This entry covers 17 crystals of space group R3m. Their band gaps come from HSE06 calculations run in VASP 6.6.1. All calculations start from structures that had already been relaxed with r2SCAN. The mean atomic mass needs no calculation, since the formula alone fixes it.

```
crystal,band gap (eV),mean atomic mass (u)
InCdSbS,0.3,95.3
HfPbO3,4.1,86.7
In7As3P4,0.8,82.3
ZrTiPb2O6,4.0,64.9
IrHS2,2.5,64.3
Mg2Cd2TeS3,1.1,62.2
ZnAlAsSe,2.4,61.6
Ga2In5N7,0.9,58.0
HfGe2N4,2.3,54.3
ZnSnN2,0.0,53.0
RbIO3,3.9,52.1
Al5B2As7,1.2,48.6
GeC,2.8,42.3
Al5SbP2N2,0.0,34.7
KNaNb2O6,3.7,34.4
ZnSiO3,4.0,28.3
AlBP2,1.3,24.9
```

- Take ZnSnN2 and RbIO3: their mean atomic mass hardly differs (53.0 u versus 52.1 u), yet their band gap is 0.0 eV and 3.9 eV.
- The mean atomic mass and the band gap vary largely independently of each other across the table.
- Averaged over the 5 crystals that contain oxygen, the band gap is 3.9 eV. For the rest it is 1.3 eV.

Keep in mind that these calculations say nothing about whether each crystal can be made. Some are known only from calculations.